**The change in volume per atom and distance to the site's neighbours of point defects in crystals that contain nitrogen**

For 8 point defects in crystals that contain nitrogen, the change in volume per atom and distance to the site's neighbours were computed with MACE-MPA-0 in MACE 0.3.16, and the results appear in the table.

| crystal | crystal structure | defect | change in volume (%) | mean distance to neighbours (Å) |
|---|---|---|---|---|
| ZrWN2 | P-6m2 | Mn-doped, cell of 32 atoms | -0.8 | 2.3015 |
| InN | zinc blende | Mn-doped, cell of 32 atoms | -1.5 | 2.0653 |
| YSc3Al2N6 | Cm | 16.7% C | 1.7 | 2.2718 |
| ScAlInN3 | P3m1 | Sn-doped, cell of 24 atoms | -0.4 | 2.2626 |
| ZrN | Cmcm | 25% C, −1.5% biaxial strain in the (11-20) plane | 0.9 | 2.2805 |
| AlGa5N6 | P3m1 | 20% Si | -1.2 | 1.8570 |
| Sc2GaIn2N5 | R3m | C-doped, cell of 40 atoms | 0.6 | 2.2839 |
| Si5GeN8 | I-4 | Sb-doped, cell of 28 atoms | 4.7 | 2.0400 |

No crystal in the table exceeded the distance to the site's neighbours of Mn-doped ZrWN2, which came to 2.3015 Å, and none fell below the 1.8570 Å of AlGa5N6 with 20% Si. There was no obvious pattern connecting the distance to the site's neighbours to the change in volume per atom in this set.